We calculated the refractive index, lattice parameter a and static permittivity of 12 crystals of space group P3_121 with PBEsol, using VASP, and collect the values below.

```
crystal  long-wavelength refractive index  a (Å)  static relative permittivity
CO2                                 1.867  4.028                             8
AlNO4                               1.733  4.413                             8
BeF2                                1.354  4.744                             4
GaPO4                               1.652  4.924                             6
SiO2                                1.575  4.958                             5
GeO2                                1.782  4.988                             6
GaAsO4                              1.782  5.005                             6
SnO2                                1.992  5.227                             8
TiO2                                1.914  5.712                             8
MgF2                                1.229  5.900                             3
SiSe2                               2.886  5.978                            11
ZrO2                                1.690  6.197                             5
```

The table shows a tendency for the static permittivity to rise along with the refractive index. An exception appears between GeO2 (refractive index 1.782, static permittivity 6) and AlNO4 (refractive index 1.733, static permittivity 8). The refractive index is higher for GeO2, but its static permittivity is lower.